We calculated the distance to the site's neighbours, change in volume per atom and maximum atomic spin moment of 13 point defects in crystals that contain aluminium with PBEsol in VASP 6.6.1. The results are collected in the table.

```
crystal	crystal structure	defect	mean distance to neighbours (Å)	change in volume (%)	max. spin moment of an atom (μB)
AlPO4	I-4	Sn-doped, cell of 30 atoms	2.0939	2.77	0.3
Al3Fe5	Im-3m	Pb-doped, cell of 32 atoms	2.5303	2.75	2.2
Y6ScAlN8	C2/m	12.5% C	2.3860	2.19	0.3
Al2GaInO6	R3	16.7% N	2.0274	2.07	0.5
AlCo2Rh	Pmmm	25% Ag	2.6141	1.75	1.1
ScAlGaInO6	R3	Pb-doped, cell of 40 atoms	2.3460	1.35	0.2
Al2Ga4As5P	P3m1	Ti-doped, cell of 36 atoms	2.4748	0.63	0.7
Al4Co2AgRu	R-3m	Ni-doped, cell of 32 atoms	2.7385	0.18	0.4
ScAl3O6	R3	Ge-doped, cell of 40 atoms	2.1128	-0.05	0.3
Al5Ni2Ru3	P2/m	16.7% Mn	2.7178	-0.36	2.4
La2AlFeO6	R-3	Si-doped, cell of 40 atoms	1.8052	-1.95	3.8
AlGaIn2O6	R3	25% Zn	2.1133	-1.97	0.1
CeAl2	cubic Laves	25% Zr	3.2401	-3.68	0.7
```

Within this set, knowing the maximum atomic spin moment of a crystal says little about its distance to the site's neighbours.